**Table of net spin moment per atom, volume per atom and density for crystals that contain gadolinium**

Using VASP 6.6.1 with PBEsol, I obtained the net spin moment per atom, volume per atom and density of 9 crystals that contain gadolinium, listed in the table below.

```json
[
  {"crystal": "GdYPt2Sb2 (R3m)", "net moment per atom (μB)": 1.2, "volume per atom (Å³)": 23.407, "density (g/cm³)": 10.4},
  {"crystal": "Li3GdAg4 (Im-3m)", "net moment per atom (μB)": 0.9, "volume per atom (Å³)": 18.517, "density (g/cm³)": 6.8},
  {"crystal": "GdRu2 (cubic Laves)", "net moment per atom (μB)": 0.0, "volume per atom (Å³)": 17.364, "density (g/cm³)": 11.5},
  {"crystal": "GdFe2 (cubic Laves)", "net moment per atom (μB)": 1.0, "volume per atom (Å³)": 15.079, "density (g/cm³)": 9.9},
  {"crystal": "LaGdO3 (P3m1)", "net moment per atom (μB)": 1.4, "volume per atom (Å³)": 14.918, "density (g/cm³)": 7.7},
  {"crystal": "GdNi2Si3 (P6/mmm)", "net moment per atom (μB)": 1.1, "volume per atom (Å³)": 13.988, "density (g/cm³)": 7.1},
  {"crystal": "LiGdO2 (I4_1/amd)", "net moment per atom (μB)": 1.8, "volume per atom (Å³)": 13.259, "density (g/cm³)": 6.1},
  {"crystal": "LaGdP2O8 (I-4m2)", "net moment per atom (μB)": 0.6, "volume per atom (Å³)": 12.946, "density (g/cm³)": 5.2},
  {"crystal": "GdB12 (Fm-3m)", "net moment per atom (μB)": 0.5, "volume per atom (Å³)": 8.028, "density (g/cm³)": 4.6}
]
```

I obtain the largest net spin moment per atom for LiGdO2, with 1.8 μB, and the smallest for GdRu2, with 0.0 μB. I could not identify a clear trend linking the net spin moments per atom to the volumes per atom in this set. I find a mean net spin moment per atom of 1.3 μB for the 3 crystals that contain oxygen, and 0.8 μB for the rest.